Calculated density and volume per atom of crystals of two elements

We ran RPBE+D3(BJ) calculations in VASP for 12 crystals of two elements. The table shows the resulting density and volume per atom. The mean atomic mass is not a calculated result. It follows from the formula.

```
crystal    structure  mean atomic mass (u)  density (g/cm³)  volume per atom (Å³)
TiB2          P6/mmm                 23.16             5.14                  7.48
Al2O3            R-3                 20.39             3.95                  8.57
ZrB2          P6/mmm                 37.61             6.90                  9.05
SiC           P6_3mc                 20.05             3.47                  9.59
AlNi       CsCl type                 42.84             6.87                 10.36
MnO2           P-3m1                 28.98             4.51                 10.66
MoSi2         I4/mmm                 50.71             7.23                 11.64
Nb2N           P-3m1                 66.61             9.34                 11.84
HfO2          rutile                 70.16             9.73                 11.97
PbO2        fluorite                 79.73            11.06                 11.97
ZnS           P6_3mc                 48.72             4.46                 18.16
InP      zinc blende                 72.90             5.20                 23.29
```

Where the mean atomic mass is higher, the volume per atom is usually larger too. TiB2 is an exception. Its mean atomic mass is higher than that of SiC (23.16 u against 20.05 u), but its volume per atom is smaller (7.48 Å³ against 9.59 Å³). The volume per atom is largest for InP, with 23.29 Å³, and smallest for TiB2, with 7.48 Å³.